### Calculated degree of spin polarisation near the Fermi level and net spin moment per atom for crystals that contain lead

The table lists degree of spin polarisation near the Fermi level and net spin moment per atom for 10 crystals that contain lead, calculated with r2SCAN in VASP. The underlying structures come from a prior relaxation with PBE. Mean atomic masses are taken from the formulas, not from the calculations.

| crystal | structure | degree of spin polarisation (%) | net moment per atom (μB) | mean atomic mass (u) |
|---|---|---|---|---|
| Cr2CoPb | Heusler | 18.4 | 2.164 | 93 |
| CrPb | NiAs type | 5.2 | 1.827 | 130 |
| Fe2SnPbO6 | P4/mmm | 32.8 | 0.784 | 53 |
| TaFePb2O6 | Pmm2 | 51.0 | 0.490 | 75 |
| CaRu2PbO6 | I-42m | 82.6 | 0.401 | 55 |
| FeMoPbP | Pm | 18.3 | 0.387 | 97 |
| LaRu3Pb2 | P6/mmm | 49.0 | 0.317 | 143 |
| RuSnPb2O6 | P4/mmm | 87.8 | 0.205 | 73 |
| ZrTi2PbO6 | R32 | 97.6 | 0.201 | 49 |
| CaNbFePbO6 | F-43m | 53.1 | 0.185 | 49 |

Crystals with a larger net spin moment per atom mostly have a lower degree of spin polarisation near the Fermi level. An exception: the net spin moment per atom of Fe2SnPbO6 is larger than that of FeMoPbP (0.784 μB against 0.387 μB), whereas its degree of spin polarisation near the Fermi level is higher (32.8 % against 18.3 %).